Each row is one of 10 films that contain chlorine, with its calculated electron affinity, ionisation energy and band gap. The method was HSE06@PBE, and the program was GPAW. Before these calculations, each structure was relaxed with r2SCAN.

```
crystal,crystal structure,film,electron affinity (eV),ionisation energy (eV),band gap (eV)
AgCl(001),rock salt,8.2 Å,4.049,6.61,2.6
CdHClO(11-20),P6_3mc,3.7 Å,3.703,8.76,5.1
Cs2SnCl6(111),Fm-3m,12.4 Å,3.599,7.81,4.2
Mg2PCl(11-20),P-6m2,11.2 Å,3.068,5.43,2.4
K5Br2Cl3(100),C2/m,6.6 Å,1.875,6.31,4.4
Ba2PCl(11-20),R-3m,4.6 Å,1.516,3.44,1.9
NaCl(001),rock salt,8.4 Å,1.369,7.74,6.4
CaClF(11-20),P6_3/mmc,9.8 Å,1.207,7.58,6.4
KClO3(11-20),R3m,8.6 Å,0.809,7.54,6.7
CsClO3(11-20),R3m,9.5 Å,0.783,7.39,6.6
```

Crystals with a larger band gap tend to have a smaller electron affinity. CdHClO(11-20) breaks the tendency. With 5.1 eV, its band gap is larger than the 1.9 eV of Ba2PCl(11-20). Its electron affinity of 3.703 eV is larger than the 1.516 eV of Ba2PCl(11-20). At the top for electron affinity stands AgCl(001), with 4.049 eV. At the bottom stands CsClO3(11-20), with 0.783 eV.